The values below are lattice parameter a and phonon-limited electron mobility at 300 K of 11 crystals of space group R3m, computed with PBEsol as implemented in Quantum ESPRESSO. For the mobility, the bands were fitted to HSE06 in VASP, and the electron–phonon couplings come from a GGA in Quantum ESPRESSO.

```
crystal    a (Å)  electron mobility at 300 K (cm²/(V s))
ScAlN2     3.249                                   33.95
ZnSiN2     3.056                                  781.94
ScInN2     3.487                                  761.91
MgZnO2     3.231                                  197.81
MgCdS2     4.066                                  269.72
Sc2AlInN4  3.129                                  226.79
Al2GaInN4  3.216                                  807.53
MgGeN2     3.200                                  888.29
ScAl2GaN4  2.980                                  159.53
Sc2AlGaN4  3.058                                  279.94
ScGaN2     3.303                                  813.90
```

Of all entries, MgGeN2 has the highest phonon-limited electron mobility at 300 K, 888.29 cm²/(V s), and ScAlN2 the lowest, 33.95 cm²/(V s). No clear tendency links the phonon-limited electron mobility at 300 K of these crystals to their lattice parameter a. The 5 crystals that contain aluminium have a mean phonon-limited electron mobility at 300 K of 301.55 cm²/(V s), the others a mean of 618.93 cm²/(V s).